The table below lists the elastic constant C44 and elastic constant C12 of 14 crystals that contain germanium, all calculated with PBEsol in VASP.

```
crystal            structure  C44 (GPa)  C12 (GPa)
Sc3GeSn                Pm-3m       21.4       6.19
Ba3GeO                 Pm-3m       24.5      21.69
GeSn               rock salt        7.7      25.17
GeSn                   P-3m1       21.2      37.39
In4GeP2Te              I-42m       30.8      42.66
Sr6GeO8                Fm-3m       52.7      52.38
Hf3Ge                  Pm-3n       32.7      64.50
ZrGeO3      cubic perovskite       44.8      85.64
YRu2Ge2               I4/mmm       57.1     103.36
ZrPtGe2               P4/nmm       87.3     128.00
ZnCdSiGeO6                R3       28.5     153.90
Ru4Si3Ge                  R3       96.1     154.30
Si3GeO8                  R-3      233.9     159.33
Hf3GeO8                  R-3      101.0     203.04
```

There is a general tendency for the elastic constant C44 to be higher in crystals whose elastic constant C12 is higher. The tendency does not hold for every pair. ZnCdSiGeO6 has the higher elastic constant C12 (153.90 GPa against 52.38 GPa for Sr6GeO8), yet its elastic constant C44 of 28.5 GPa is lower than that of Sr6GeO8, at 52.7 GPa. The elastic constant C44 ranges from 7.7 GPa for GeSn (rock salt) up to 233.9 GPa for Si3GeO8.